This table contains calculated values of minimum direct gaps for 15 crystals that contain zinc. The calculations used PBEsol and were carried out in ABINIT. The geometries are those obtained from an earlier relaxation with PBE. The mean atomic mass follows from the chemical formula and is therefore not an output of the calculations.

```
crystal               minimum direct gap (eV)  mean atomic mass (u)
ZnCl2 (I-42d)                            3.98                 45.43
Cs2Zn2Br3Cl3 (P-6m2)                     3.39                 74.26
ZnS (P6_3mc)                             1.89                 48.72
ZnS (R3m)                                1.89                 48.72
Zn2SeS (P-4m2)                           1.34                 60.45
Zn2SeS (P3m1)                            1.26                 60.45
CdZnS2 (P-4m2)                           1.21                 60.48
ZnSe (wurtzite)                          1.07                 72.18
Zn2TeSe (P-4m2)                          0.78                 84.33
Zn5CdTe6 (P3m1)                          0.73                100.41
Zn2AlCuSe4 (I-42m)                       0.72                 67.15
Zn3CdTe4 (P3m1)                          0.67                102.37
Zn2Cd2TeSe3 (Fmm2)                       0.48                 90.01
Zn2TeSe (P3m1)                           0.38                 84.33
MgZn2Hg3S6 (P3m1)                        0.25                 79.10
```

The largest value of minimum direct gap is found for ZnCl2, the smallest for MgZn2Hg3S6. The two values are 3.98 eV and 0.25 eV. On the whole, mean atomic mass decreases as minimum direct gap increases. Entries with a larger minimum direct gap mostly show a lower mean atomic mass. Cs2Zn2Br3Cl3 and Zn2SeS (P3m1) deviate from this tendency. Cs2Zn2Br3Cl3 has the larger minimum direct gap of the two (3.39 eV against 1.26 eV), yet its mean atomic mass is higher than that of Zn2SeS (P3m1) (74.26 u against 60.45 u). Of the crystals in the table, 5 contain tellurium. Their mean minimum direct gap is 0.61 eV, compared with 1.70 eV for the others. The minimum direct gap is almost equal for Zn5CdTe6 (0.73 eV) and Zn2AlCuSe4 (0.72 eV). The mean atomic mass, however, differs clearly: 100.41 u against 67.15 u.